The change in volume per atom and distance to the site's neighbours of iron-doped crystals

Here are 12 iron-doped crystals with their change in volume per atom and distance to the site's neighbours. None of these numbers were measured. They come from PBEsol calculations run in the unnamed code.

```
crystal   crystal structure                      defect  change in volume (%)  mean distance to neighbours (Å)
CdS                wurtzite  Fe-doped, cell of 36 atoms                  -1.5                           2.3108
Ti                      hcp  Fe-doped, cell of 36 atoms                  -1.1                           2.8146
NbN                 WC type  Fe-doped, cell of 36 atoms                  -0.9                           2.2497
Cu3AuSn4              P-3m1  Fe-doped, cell of 32 atoms                  -0.7                           2.6140
GaCuSe2               I-42d  Fe-doped, cell of 32 atoms                  -0.7                           2.3726
HgPt5P               P4/mmm  Fe-doped, cell of 28 atoms                  -0.5                           2.8255
MnPt7                 Fm-3m  Fe-doped, cell of 32 atoms                  -0.2                           2.7444
NbAlCo2             Heusler  Fe-doped, cell of 32 atoms                  -0.1                           2.5456
Mn2CoNi9             P4/mmm  Fe-doped, cell of 48 atoms                  -0.1                           2.4672
Ni9Sn2Sb             P4/mmm  Fe-doped, cell of 48 atoms                   0.2                           2.6035
CoSi2              fluorite  Fe-doped, cell of 24 atoms                   0.2                           2.2974
Ni                      fcc  Fe-doped, cell of 27 atoms                   0.3                           2.4453
```

In this set, the distance to the site's neighbours does not track the change in volume per atom. The two seem unrelated. At the top for distance to the site's neighbours stands Fe-doped HgPt5P, with 2.8255 Å. At the bottom stands Fe-doped NbN, with 2.2497 Å.